I computed the density of states near the Fermi level and density for 9 crystals of space group P-6 that contain germanium with PBE, using VASP, and collect the results in the following table. Unlike the other columns, the mean atomic mass comes from the formula and not from any calculation. Whether all of these crystals can be made is not something these calculations show, and some exist only on paper.

```
crystal      DOS within 0.2 eV of the Fermi level (states/eV per atom)  density (g/cm³)  mean atomic mass (u)
Co3W3Si2Ge                                                         1.1            12.16                    95
CaCuGeSe3                                                          0.4             4.76                    69
Ni6Si2Ge                                                           0.3             7.71                    53
Ni6SiGeSn                                                          0.3             8.19                    64
Ni3Pd3Si2Ge                                                        0.3             8.78                    69
Pt6SiGe2                                                           0.2            15.93                   149
Pd6Si2Ge                                                           0.2             9.58                    85
Pt6Si2Ge                                                           0.2            15.81                   144
Pd3Pt3Si2Ge                                                        0.2            12.70                   115
```

I find the highest density for Pt6SiGe2 (15.93 g/cm³) and the lowest for CaCuGeSe3 (4.76 g/cm³). In most cases, the crystal with the higher density also has the higher mean atomic mass.

One counterexample is Ni6SiGeSn compared with CaCuGeSe3. Its density is higher (8.19 g/cm³ versus 4.76 g/cm³), while its mean atomic mass is lower (64 u versus 69 u). Density is mean atomic mass over volume per atom. The mean mass is higher for CaCuGeSe3, but its volume per atom of 24.036 Å³ exceeds the 12.879 Å³ of Ni6SiGeSn by enough to make CaCuGeSe3 less dense. The mean density is 14.81 g/cm³ among the 3 crystals that contain platinum and 8.53 g/cm³ among the others. When I follow one element down its group, the density increases without exception: Ni6Si2Ge 7.71 g/cm³, Pd6Si2Ge 9.58 g/cm³, Pt6Si2Ge 15.81 g/cm³.